### Calculated maximum zone-centre phonon frequency without LO shift and lattice parameter a of crystals with the zinc-blende structure

For 8 crystals with the zinc-blende structure, the following table gives the maximum zone-centre phonon frequency without LO shift and lattice parameter a. All values were calculated with RPBE, using SIESTA 5.4.2.

\begin{tabular}{lrr}
\hline
crystal & max. phonon at Γ, no LO shift (cm⁻¹) & a (Å) \\
\hline
BAs & 681 & 4.8719 \\
AlP & 431 & 5.5439 \\
GaAs & 248 & 5.8597 \\
CdS & 208 & 6.0287 \\
CdSe & 153 & 6.2536 \\
AlSb & 306 & 6.2786 \\
GaBi & 162 & 6.5731 \\
CdTe & 127 & 6.7553 \\
\hline
\end{tabular}

Crystals with a larger lattice parameter a mostly have a lower maximum zone-centre phonon frequency without LO shift. The tendency has exceptions. One is AlSb, which has a larger lattice parameter a than CdS (6.2786 Å against 6.0287 Å) but a maximum zone-centre phonon frequency without LO shift of 306 cm⁻¹, higher than the 208 cm⁻¹ of CdS.

The mean lattice parameter a is 6.3459 Å for the 3 crystals that contain cadmium and 5.8254 Å for the rest of the table. Of all the crystals listed, CdTe has the largest lattice parameter a (6.7553 Å) and BAs the smallest (4.8719 Å). Along CdS 6.0287 Å, CdSe 6.2536 Å, CdTe 6.7553 Å, where one element moves down its group while the rest stay the same, the lattice parameter a increases step by step.